# Calculated static permittivity, formation energy and refractive index of crystals that contain tin

The values below are calculated, not measured. They give the static permittivity, formation energy and refractive index of 6 crystals that contain tin, from PBEsol runs in VASP.

```
crystal     structure  static relative permittivity  formation energy (eV/atom)  long-wavelength refractive index
SiGe2SnO8          C2                           5.8                      -1.906                             1.718
SnO2           P3_221                           8.5                      -1.381                             1.991
Mg2SnO4         I-42d                          11.6                      -2.212                             1.858
ZrHfGeSnO8         Pm                          20.4                      -2.634                             2.183
HfSnO4       I4_1/amd                          26.8                      -2.462                             2.222
BaSrTiSnO6      F-43m                          41.9                      -2.780                             2.264
```

The table shows a trend. When the formation energy is higher, the static permittivity is mostly lower. SiGe2SnO8 and SnO2 are a counterexample. With -1.381 eV/atom against -1.906 eV/atom, SnO2 has the higher formation energy. But its static permittivity is higher: 8.5, against 5.8 for SiGe2SnO8. The formation energy is highest for SnO2 (-1.381 eV/atom) and lowest for BaSrTiSnO6 (-2.780 eV/atom).